## Net spin moment per atom and density of states near the Fermi level across a set of crystals that contain aluminium

For 8 crystals that contain aluminium, the table gives net spin moment per atom and density of states near the Fermi level as calculated with PBE in FLEUR. The crystal structures were relaxed beforehand with another method, PBEsol.

| crystal | structure | net moment per atom (μB) | DOS within 0.2 eV of the Fermi level (states/eV per atom) |
|---|---|---|---|
| Mn3AlIr4 | Im-3m | 1.49 | 0.64 |
| MnAlNi2 | Heusler | 1.01 | 0.67 |
| AlFeNi3Pd3 | P-4m2 | 0.64 | 0.73 |
| CrAl2FeGe2 | P-4m2 | 0.48 | 0.42 |
| ErAl2Ge2 | P-3m1 | 0.46 | 3.40 |
| AlCo | Cm | 0.14 | 0.83 |
| AlNi3 | P-6m2 | 0.12 | 1.25 |
| Mn2AlB2 | Cmmm | 0.11 | 0.54 |

Looking at the density of states near the Fermi level alone, the range runs from 0.42 states/eV per atom for CrAl2FeGe2 to 3.40 states/eV per atom for ErAl2Ge2. Across the table, the density of states near the Fermi level and the net spin moment per atom vary without a clear connection.